Calculated density, formation energy and volume per atom for crystals of space group Pmn2_1 that contain phosphorus

The following data cover 11 crystals of space group Pmn2_1 that contain phosphorus. For each, the table gives the density, formation energy and volume per atom, calculated with PBE in VASP. Calculations of this kind do not show whether all of these crystals can be made. Some of them exist only on paper.

```
crystal    density (g/cm³)  formation energy (eV/atom)  volume per atom (Å³)
Co2ReWP2              12.6                      -0.404                  12.1
OsBiP                 12.1                      -0.010                  19.7
NbCo2ReP2             10.3                      -0.634                  12.3
MnCo2WP2               9.8                      -0.532                  11.8
Cr2AsP                 6.6                      -0.334                  13.2
Ni2PI                  6.1                      -0.151                  18.7
In2AsP                 5.0                      -0.231                  28.0
FePCl                  4.4                      -0.360                  15.5
Ga2PCl                 4.0                      -0.390                  21.1
Al2SbP                 3.4                      -0.348                  25.1
Al3AsP2                2.8                      -0.577                  21.7
```

As a rule, crystals with a larger volume per atom have a lower density, though the tendency is not strict. Compare OsBiP with Cr2AsP: the volume per atom of OsBiP is larger (19.7 Å³ against 13.2 Å³), while its density is higher (12.1 g/cm³ against 6.6 g/cm³). This runs against the tendency. For OsBiP, the larger volume per atom would by itself give a lower density than for Cr2AsP. Its atoms, however, are heavier on average (143.39 u against 52.47 u), and this is what makes OsBiP the denser of the two. Of the crystals listed, 3 contain cobalt. Their mean volume per atom is 12.1 Å³, while that of the others is 20.4 Å³.